Calculated formation energy and mean nearest-neighbour distance of crystals of space group C2/c

In the table that follows, 11 crystals of space group C2/c are listed together with their formation energy and mean nearest-neighbour distance, as calculated with PET-OMAD-S in UPET 0.3.1. The mean atomic mass is included for comparison. It is obtained from the formula rather than from the calculations.

| crystal | mean atomic mass (u) | formation energy (eV/atom) | mean nearest-neighbour distance (Å) |
|---|---|---|---|
| Rb3Bi2 | 134.87 | -0.3236 | 3.415 |
| Na3Bi2 | 97.39 | -0.2972 | 3.179 |
| Hg2P3Cl | 88.26 | -0.2358 | 2.409 |
| K2Bi4S7 | 87.58 | -0.6008 | 2.654 |
| ScBiS2 | 79.51 | -1.2942 | 2.586 |
| Sr2Ca | 71.77 | 0.0117 | 4.016 |
| HfSnS4 | 70.91 | -0.8575 | 2.467 |
| K2Sb4S7 | 60.74 | -0.5699 | 2.571 |
| BaC2 | 53.78 | 0.1530 | 1.817 |
| TiSiGe | 49.53 | -0.5805 | 2.561 |
| K2As4S7 | 46.33 | -0.4690 | 2.399 |

When the entries are compared, no systematic connection is found between the formation energy and the mean atomic mass. In the series K2As4S7 -0.4690 eV/atom, K2Sb4S7 -0.5699 eV/atom, K2Bi4S7 -0.6008 eV/atom, in which a single element is replaced by the next one down its group, the formation energy falls at each step.